The table below lists the defect formation energy, maximum shift of a host atom and outward shift of the neighbours of 7 germanium vacancies, and every value in it was calculated with PET-OMAD-S in UPET.

```
crystal    crystal structure                                       defect  defect formation energy (eV)  max. shift of a host atom (Å)  mean outward shift of neighbours (Å)
Si3Ge2Sn                Imm2  Ge vacancy (next to 4 Si), cell of 29 atoms                           1.0                            2.4                                  -0.6
SiGe4Sn3                P3m1   Ge vacancy (site 3 of 4), cell of 31 atoms                           1.7                            2.0                                  -0.5
Ge9Sn                    R3m   Ge vacancy (site 4 of 9), cell of 29 atoms                           2.3                            0.8                                  -0.4
Si5Ge                   C2/m                 Ge vacancy, cell of 23 atoms                           3.0                            0.8                                   0.1
SiGe2                  I-4m2  Ge vacancy (next to 4 Si), cell of 29 atoms                           3.1                            0.5                                  -0.5
In2GeTe4                   –          Ge vacancy, sheet, cell of 27 atoms                           1.0                            0.4                                  -0.1
MgTi2GeO6                 R3                 Ge vacancy, cell of 39 atoms                          -0.7                            0.4                                   0.1
```

As a rule of thumb for this table, a larger outward shift of the neighbours mostly comes with a smaller maximum shift of a host atom, even if not every pair of crystals follows it. An exception can be found in the Ge vacancy in Ge9Sn and the Ge vacancy in SiGe2. With -0.4 Å, the Ge vacancy in Ge9Sn has a larger outward shift of the neighbours than the Ge vacancy in SiGe2 with -0.5 Å, yet its maximum shift of a host atom (0.8 Å) is larger than the maximum shift of a host atom of the Ge vacancy in SiGe2 (0.5 Å). It can also help to split the table into groups. The 3 crystals that contain tin have a mean outward shift of the neighbours of -0.5 Å, while the rest have a mean of -0.1 Å. The defects considered are neutral, and each energy is given for atoms that are exchanged with the pure elements.